Calculated mean nearest-neighbour distance and density for crystals of space group P-4m2

Calculated here with PBE in VASP: mean nearest-neighbour distance and density of 13 crystals of space group P-4m2, one row per crystal. For reference, the mean atomic mass is read off the formula rather than calculated.

| crystal | mean atomic mass (u) | mean nearest-neighbour distance (Å) | density (g/cm³) |
|---|---|---|---|
| Mg2TeSe | 63.80 | 2.6688 | 3.5 |
| Mg3CdO4 | 31.17 | 2.0248 | 3.9 |
| GaIn3P4 | 67.26 | 2.5155 | 4.5 |
| CdCuS2 | 60.02 | 2.3594 | 4.6 |
| NaCuMoN2 | 42.10 | 2.1617 | 4.7 |
| Zn3Sn2PbAs6 | 90.86 | 2.5438 | 5.6 |
| Zr2Al3In3 | 75.98 | 3.0182 | 6.3 |
| Na4Tl3Ag | 101.62 | 3.2179 | 6.4 |
| La2FeRuSi2 | 81.82 | 2.6168 | 6.5 |
| ZrHfNb2O8 | 48.63 | 2.0549 | 7.3 |
| NbV5Sn2 | 73.13 | 2.5266 | 7.6 |
| Mn2Ni3Cu3 | 59.57 | 2.5615 | 8.3 |
| EuLu3Cd2Hg2 | 162.86 | 3.1909 | 10.5 |

At the top of the range sits Na4Tl3Ag, with a mean nearest-neighbour distance of 3.2179 Å. Mg3CdO4 is at the bottom with 2.0248 Å. There is a general tendency for a larger mean nearest-neighbour distance to come with a higher mean atomic mass. Compared with Zn3Sn2PbAs6, Mg2TeSe has a larger mean nearest-neighbour distance, 2.6688 Å against 2.5438 Å, and nevertheless a lower mean atomic mass, 63.80 u against 90.86 u. With almost equal mean nearest-neighbour distance, 3.2179 Å for Na4Tl3Ag and 3.1909 Å for EuLu3Cd2Hg2, the two still end up far apart in mean atomic mass, at 101.62 u and 162.86 u.

Slightly too large volumes, and hence slightly too low densities, are usual for PBE.